**Comparing bulk modulus and elastic constant C13 across crystals that contain titanium**

To get a feel for how such data can be read, we start from a table of 10 crystals that contain titanium. Their bulk modulus and elastic constant C13 were calculated with PET-MAD-S 1.6 in UPET. The mean atomic mass in the table is not a result of the calculations. It follows directly from the chemical formula.

\begin{tabular}{lrrr}
\hline
crystal & bulk modulus (GPa) & mean atomic mass (u) & C13 (GPa) \\
\hline
CsTiTlCl6 (P3m1) & 11.6 & 66 & 3 \\
Ba2TiO4 (I4/mmm) & 111.1 & 55 & 64 \\
TiAl2Cu (P4/mmm) & 118.3 & 41 & 100 \\
MgTi11Si8 (P4/m) & 124.6 & 39 & 75 \\
Ti3Al2RuN2 (P3m1) & 143.0 & 41 & 94 \\
TiNbAlC (P-6m2) & 155.8 & 45 & 96 \\
Ti4SiC3 (P6\_3/mmc) & 190.5 & 32 & 113 \\
HfTiVN3 (P3m1) & 243.3 & 53 & 166 \\
TiRuWC (P-6m2) & 253.6 & 86 & 173 \\
Ti6NbN7 (R-3m) & 256.0 & 34 & 189 \\
\hline
\end{tabular}

As a rule of thumb for this table, a higher bulk modulus mostly comes with a higher elastic constant C13, even if not every pair of crystals follows it. Not every pair follows the trend, however. Ti3Al2RuN2 has a higher bulk modulus than TiAl2Cu, with 143.0 GPa compared with 118.3 GPa, but its elastic constant C13 of 94 GPa is lower than the 100 GPa of TiAl2Cu. Of all the crystals listed, Ti6NbN7 has the highest bulk modulus (256.0 GPa) and CsTiTlCl6 the lowest (11.6 GPa).